# Computed minimum direct gaps of selected crystals of space group Cc that contain oxygen

The following entries cover 8 crystals of space group Cc that contain oxygen. Their minimum direct gaps are calculated values, obtained with r2SCAN in VASP. The crystal structures had previously been relaxed with PBE. The column of mean atomic mass is fixed by the formula of each crystal and is not a computed result.

```
crystal  minimum direct gap (eV)  mean atomic mass (u)
SiO2                        6.17                    20
SiGeO4                      4.77                    27
GeO2                        4.00                    35
SnSiO4                      3.48                    35
TiSiN2O                     2.76                    24
SnO2                        2.61                    50
NbAsO5                      2.40                    35
NbBiO5                      0.97                    55
```

The minimum direct gap is largest for SiO2 and smallest for NbBiO5, the two values being 6.17 eV and 0.97 eV. The minimum direct gap and the mean atomic mass broadly move in opposite directions: where the former is larger, the latter is usually lower. One exception is GeO2: its minimum direct gap of 4.00 eV is larger than the 2.76 eV of TiSiN2O, but its mean atomic mass, 35 u, is higher than that of TiSiN2O, 24 u. Crystals that contain silicon, 4 in number, show a mean minimum direct gap of 4.29 eV, compared with 2.50 eV for the rest. Descending a group in one element gives the series SiO2 6.17 eV, GeO2 4.00 eV, SnO2 2.61 eV, and the minimum direct gap falls at every step.